Crystals that contain oxygen and their minimum optical phonon frequency, elastic constant C12 and elastic constant C44

The table below lists the minimum optical phonon frequency, elastic constant C12 and elastic constant C44 of 17 crystals that contain oxygen, calculated with MACE-MPA-0+D3(BJ) in MACE 0.3.16.

<table>
<tr><th>crystal</th><th>structure</th><th>min. optical phonon at Γ (cm⁻¹)</th><th>C12 (GPa)</th><th>C44 (GPa)</th></tr>
<tr><td>BaSrTeO</td><td>P4/mmm</td><td>−146.3</td><td>33.6</td><td>18.1</td></tr>
<tr><td>Cs2MgS2O6</td><td>R-3m</td><td>86.4</td><td>46.5</td><td>19.2</td></tr>
<tr><td>Ba6Na2TaBiO12</td><td>R-3</td><td>74.1</td><td>61.7</td><td>39.1</td></tr>
<tr><td>MgZnCdO3</td><td>P3m1</td><td>50.0</td><td>80.5</td><td>20.9</td></tr>
<tr><td>CdPbO2</td><td>P4mm</td><td>85.7</td><td>85.5</td><td>9.8</td></tr>
<tr><td>MgZn2CdO4</td><td>R3m</td><td>43.1</td><td>87.2</td><td>23.7</td></tr>
<tr><td>Hf4Ti2SiGeO16</td><td>P-4m2</td><td>65.9</td><td>93.9</td><td>44.4</td></tr>
<tr><td>SrTiO3</td><td>cubic perovskite</td><td>−72.8</td><td>103.5</td><td>112.6</td></tr>
<tr><td>MgGeO3</td><td>R-3c</td><td>29.2</td><td>105.5</td><td>53.0</td></tr>
<tr><td>MgZn4O5</td><td>R3m</td><td>57.4</td><td>107.1</td><td>35.6</td></tr>
<tr><td>NaSbO3</td><td>P4/mbm</td><td>93.2</td><td>112.5</td><td>96.2</td></tr>
<tr><td>ErYV2O8</td><td>I-4</td><td>120.2</td><td>116.5</td><td>56.4</td></tr>
<tr><td>ScBi3O6</td><td>R3</td><td>79.1</td><td>123.3</td><td>32.8</td></tr>
<tr><td>La5LuO9</td><td>P3m1</td><td>43.0</td><td>136.0</td><td>61.6</td></tr>
<tr><td>LaLuO3</td><td>P-3m1</td><td>59.1</td><td>147.3</td><td>75.7</td></tr>
<tr><td>Zr3HfO8</td><td>R-3m</td><td>81.4</td><td>156.9</td><td>162.5</td></tr>
<tr><td>GeO2</td><td>rutile</td><td>155.4</td><td>159.1</td><td>143.8</td></tr>
</table>

In most cases a crystal with a higher elastic constant C44 than another also has a higher elastic constant C12. ScBi3O6 and SrTiO3 break the rule: SrTiO3 has a higher elastic constant C44 (112.6 GPa against 32.8 GPa) and still a lower elastic constant C12 (103.5 GPa against 123.3 GPa). Among these crystals, BaSrTeO has the lowest elastic constant C12 (33.6 GPa) and GeO2 the highest (159.1 GPa).

Read any negative frequency in the table as an imaginary frequency. It tells you the structure is not stable in this form.